# Point defects in crystals that contain carbon: maximum shift of a host atom, maximum gap near the Fermi level and defect formation energy

This report covers 10 point defects in crystals that contain carbon. Their maximum shift of a host atom, maximum gap near the Fermi level and defect formation energy were obtained from PBE calculations carried out with GPAW 26.7.0.

```
crystal	crystal structure	defect	max. shift of a host atom (Å)	max. gap near the Fermi level (eV)	defect formation energy (eV)
Si4SnC5	P3m1	Sn-on-C antisite (site 5 of 5), cell of 30 atoms	0.419	0.8	6.3
SiC	P6_3mc	Cu interstitial, cell of 49 atoms	0.117	1.8	6.0
ScAlCS	Pmm2	Sc vacancy, cell of 31 atoms	0.434	0.2	5.8
Al4C3	C2/m	Al vacancy (site 2 of 2), +1.2% biaxial strain in the (11-20) plane, cell of 27 atoms	0.287	1.7	4.5
Si2SnC3	Imm2	C-on-Si antisite, cell of 30 atoms	0.244	1.0	3.9
Si7SnC8	Pm	H interstitial, cell of 33 atoms	0.192	1.8	2.7
MnCO3	R-3c	Mn vacancy, cell of 39 atoms	0.338	1.2	1.9
SnC	wurtzite	Sn-on-C antisite, cell of 36 atoms	0.409	0.4	1.3
TiSiC2	P3m1	Ti-on-Si antisite (site 1 of 2), cell of 32 atoms	0.106	1.0	0.4
HfSiC2	R3m	Si-on-Hf antisite, cell of 28 atoms	0.223	1.3	0.2
```

In the maximum shift of a host atom column the two ends are the Sc vacancy in ScAlCS and the Ti-on-Si antisite in TiSiC2: the Sc vacancy in ScAlCS has the largest maximum shift of a host atom with 0.434 Å, and the Ti-on-Si antisite in TiSiC2 the smallest maximum shift of a host atom with 0.106 Å. If you compare two crystals from the table, the one with the larger maximum gap near the Fermi level usually has the smaller maximum shift of a host atom. Compare the Al vacancy in Al4C3 with the Ti-on-Si antisite in TiSiC2. Although the Al vacancy in Al4C3 has a larger maximum gap near the Fermi level (1.7 eV versus 1.0 eV), its maximum shift of a host atom is larger (0.287 Å versus 0.106 Å). If we split the table into the 6 crystals that contain silicon and the rest, the mean maximum shift of a host atom comes out at 0.217 Å and 0.367 Å respectively. All defects here carry no charge. Their energies are given for atoms exchanged with the pure elements.